Table of electron affinity and surface energy, films that contain oxygen

Calculated values (PBEsol, VASP 6.6.1) of the electron affinity and surface energy are tabulated for 8 films that contain oxygen.

```
crystal         crystal structure    film  electron affinity (eV)  surface energy (J/m²)
TiGe2O6(001)                 C2/c   7.9 Å                     7.0                  1.582
SrHf2PbO6(100)              I-42m   8.6 Å                     2.8                  1.311
LaYSc2O6(010)                  Cm   3.5 Å                     2.3                  1.082
NbVO4(110)                 I4_1md   4.7 Å                     5.0                  1.061
BaO(110)                rock salt   5.9 Å                     1.6                  1.041
MgGeO3(100)                  C2/m  21.3 Å                     4.5                  0.917
Sc2O3(11-20)                  R3m  10.2 Å                     1.5                  0.797
MnO2(001)                    Pnma   4.6 Å                     5.9                  0.722
```

TiGe2O6(001) has the largest electron affinity (7.0 eV) and Sc2O3(11-20) the smallest electron affinity (1.5 eV). The surface energy is of no clear help in judging the electron affinity for these crystals. Similar surface energy, different electron affinity: NbVO4(110) has 1.061 J/m² and 5.0 eV, BaO(110) has 1.041 J/m² and 1.6 eV.